Electron affinity, minimum direct gap and ionisation energy in films that contain phosphorus, computed values

The table lists electron affinity, minimum direct gap and ionisation energy for 14 films that contain phosphorus, all calculated at the r2SCAN level with GPAW. All calculations start from structures relaxed with PBE.

```
crystal           crystal structure                    film  electron affinity (eV)  minimum direct gap (eV)  ionisation energy (eV)
BP(110)                           –  10 Å, P at the surface                    5.03                     1.80                    5.79
GaAlP2(11-20)                  P3m1                   5.8 Å                    4.54                     1.71                    5.98
Li3P(11-20)                P6_3/mmc                   8.5 Å                    2.80                     1.28                    4.07
In4SbAsP2(010)                   Cm                  10.9 Å                    4.12                     1.01                    5.13
Al3Ga2As3P2(100)               Imm2                   8.0 Å                    4.10                     1.54                    5.65
Ga4SbAs2P(010)                   Cm                   4.1 Å                    3.72                     1.97                    5.46
GaCuPCl(11-20)                  R3m                   7.7 Å                    3.56                     2.17                    5.62
AlGa4P5(100)                    I-4                  17.4 Å                    3.48                     1.59                    4.90
Al3Ga2As2P3(100)               Imm2                   7.9 Å                    4.10                     1.64                    5.74
Al3GaAs3P(010)                   Cm                  10.0 Å                    4.43                     1.49                    5.60
GaInP2(11-20)                  P3m1                   8.1 Å                    3.71                     2.04                    5.67
Li2Zn2AsP(11-20)                R3m                   6.2 Å                    3.38                     1.45                    4.40
AlInAsP(11-20)                  R3m                  12.4 Å                    4.00                     1.56                    5.36
Li2ZnCdP2(11-20)                R3m                   8.4 Å                    2.94                     1.45                    4.39
```

Sorting by ionisation energy puts the crystals roughly, but not strictly, in order of rising minimum direct gap. Not every pair fits. GaAlP2(11-20) has 5.98 eV for the ionisation energy and GaCuPCl(11-20) has 5.62 eV, but the minimum direct gap of GaAlP2(11-20) (1.71 eV) is smaller than that of GaCuPCl(11-20) (2.17 eV). The 8 crystals that contain gallium have a mean minimum direct gap of 1.77 eV. The others average 1.43 eV.